## Calculated effective electron mass and band gap for crystals that contain hafnium

This table holds calculated effective electron mass and band gap for 7 crystals that contain hafnium. The calculations used LDA and were run in VASP. Before these calculations, I relaxed the crystal structures with PBE+D3(BJ).

<table>
<tr><th>crystal</th><th>structure</th><th>electron mass (mₑ)</th><th>band gap (eV)</th></tr>
<tr><td>HfSn2Se2S4</td><td>Cm</td><td>0.84</td><td>0.300</td></tr>
<tr><td>Hf3TeS5</td><td>R3</td><td>0.48</td><td>0.458</td></tr>
<tr><td>HfPtS4</td><td>P2/m</td><td>0.42</td><td>0.557</td></tr>
<tr><td>Hf3SeS5</td><td>P31m</td><td>0.50</td><td>0.581</td></tr>
<tr><td>ZrHf2S6</td><td>P-3m1</td><td>0.56</td><td>0.612</td></tr>
<tr><td>HfPt3S8</td><td>C2/m</td><td>0.46</td><td>0.671</td></tr>
<tr><td>ZrHfSn2S8</td><td>Pm</td><td>0.71</td><td>0.707</td></tr>
</table>

Of the crystals in the table, HfSn2Se2S4 has the largest effective electron mass, at 0.84 mₑ, and HfPtS4 has the smallest effective electron mass, at 0.42 mₑ. Knowing the band gap of a crystal in this set says little about its effective electron mass.